### Point defects in crystals that contain indium: change in volume per atom and distance to the site's neighbours

Listed below are 12 point defects in crystals that contain indium with their change in volume per atom and distance to the site's neighbours, each worked out in the unnamed code with PBEsol.

| crystal | crystal structure | defect | change in volume (%) | mean distance to neighbours (Å) |
|---|---|---|---|---|
| AlIn5As2N4 | Cm | Si-doped, cell of 36 atoms | −2.391 | 1.857 |
| AlIn2BN4 | I-4 | Zn-doped, cell of 40 atoms | −1.227 | 2.106 |
| AlIn3P4 | P-42m | Zn-doped, −2.4% biaxial strain in the (001) plane, cell of 32 atoms | −0.135 | 2.356 |
| Sc3Ga2InN6 | Cm | Hg-doped, cell of 48 atoms | 0.517 | 2.370 |
| Ga3In3SbAs5 | P3m1 | P-doped, cell of 48 atoms | −0.450 | 2.493 |
| InCdAgSe3 | Cm | Au-doped, cell of 36 atoms | −0.891 | 2.591 |
| In2HgS4 | I4_1/amd | Sn-doped, cell of 28 atoms | 0.873 | 2.638 |
| In3As2P | Pmm2 | S-doped, cell of 24 atoms | 1.197 | 2.646 |
| In3AsP2 | P3m1 | Sb-doped, cell of 24 atoms | 2.773 | 2.749 |
| LiIn3 | Cu3Au type | Ge-doped, cell of 32 atoms | −1.055 | 3.102 |
| InSb | Cmcm | Pb-doped, cell of 24 atoms | 0.950 | 3.262 |
| RbIn2Au4 | I4/mcm | Cs-doped, cell of 28 atoms | 0.991 | 3.473 |

The distance to the site's neighbours and the change in volume per atom mostly go up together in this table: a larger distance to the site's neighbours usually comes with a larger change in volume per atom. Not all crystals follow this pattern. The distance to the site's neighbours is larger for Ge-doped LiIn3 (3.102 Å) than for Hg-doped Sc3Ga2InN6 (2.370 Å), whereas the change in volume per atom of Ge-doped LiIn3 (−1.055 %) is smaller than that of Hg-doped Sc3Ga2InN6 (0.517 %). The 3 crystals that contain aluminium have a mean change in volume per atom of −1.251 %. The others average 0.545 %.